Here 8 crystals of space group Immm are listed with band gaps. These values were calculated in the unnamed plane-wave code with DD-RSH-CAM. The crystal structures had been relaxed beforehand with r2SCAN. The mean atomic mass is not a calculated result. It follows from the formula.

| crystal | band gap (eV) | mean atomic mass (u) |
|---|---|---|
| SrMg2O3 | 6.8 | 30.7 |
| SrCa2O3 | 5.6 | 36.0 |
| Ge3SnO8 | 4.8 | 38.7 |
| SrZn2O3 | 4.5 | 44.4 |
| HfTi3O8 | 4.5 | 37.5 |
| Ti3SnO8 | 4.3 | 32.5 |
| GeSn3O8 | 4.3 | 46.4 |
| SrCd2O3 | 2.2 | 60.1 |

Where the band gap is larger, the mean atomic mass is usually lower. The tendency fails for Ge3SnO8 and Ti3SnO8. The band gap is 4.8 eV for Ge3SnO8 and 4.3 eV for Ti3SnO8. The mean atomic mass is 38.7 u for Ge3SnO8 and 32.5 u for Ti3SnO8, so that of Ge3SnO8 is higher. Of the crystals in the table, SrMg2O3 has the largest band gap, at 6.8 eV. The smallest band gap belongs to SrCd2O3, at 2.2 eV.